The following table gives effective hole mass, effective electron mass and volume per atom for 16 crystals that contain sulfur. The values were obtained with PBE+D3, as implemented in GPAW.

| crystal | structure | hole mass (mₑ) | electron mass (mₑ) | volume per atom (Å³) |
|---|---|---|---|---|
| Li2S | antifluorite | 0.71 | 0.396 | 14.86 |
| SnSeS | P3m1 | 0.66 | 0.355 | 24.85 |
| Be2CdHgS4 | P3m1 | 0.57 | 0.194 | 19.40 |
| GaS | P6_3/mmc | 0.41 | 0.193 | 22.17 |
| Ca2CdHgS4 | P3m1 | 0.39 | 0.162 | 28.16 |
| AlInS3 | R32 | 0.68 | 0.135 | 19.73 |
| GaInSeS | P-6m2 | 0.26 | 0.126 | 25.81 |
| GaInSeS | R3m | 0.25 | 0.121 | 25.76 |
| Zn2TeS | R3m | 0.21 | 0.121 | 23.72 |
| Zn3CdSe2S2 | P3m1 | 0.35 | 0.118 | 22.33 |
| Zn2CdHgS4 | P3m1 | 0.35 | 0.116 | 22.33 |
| In2SeS | P6_3mc | 0.20 | 0.109 | 28.34 |
| Zn4Te2SeS | P-42m | 0.22 | 0.109 | 24.48 |
| AlGaIn2S6 | R3 | 0.67 | 0.105 | 20.02 |
| Zn3CdTe2SeS | Cm | 0.21 | 0.095 | 25.86 |
| In4Se3S | P3m1 | 0.14 | 0.084 | 29.01 |

The effective hole mass and the volume per atom tend to run in opposite directions: a larger effective hole mass usually comes with a smaller volume per atom. The tendency fails for Ca2CdHgS4 and Zn2TeS. Although Ca2CdHgS4 has the larger effective hole mass, 0.39 mₑ against 0.21 mₑ, its volume per atom of 28.16 Å³ is larger than the 23.72 Å³ of Zn2TeS.

Another case is SnSeS, whose effective hole mass (0.66 mₑ) is larger than that of Zn3CdSe2S2 (0.35 mₑ), while its volume per atom (24.85 Å³) is larger than that of Zn3CdSe2S2 (22.33 Å³). The 8 crystals that contain selenium have a mean volume per atom of 25.80 Å³. For the others, the mean is 21.30 Å³. In4Se3S shows the largest volume per atom in the table, 29.01 Å³, while Li2S shows the smallest, 14.86 Å³.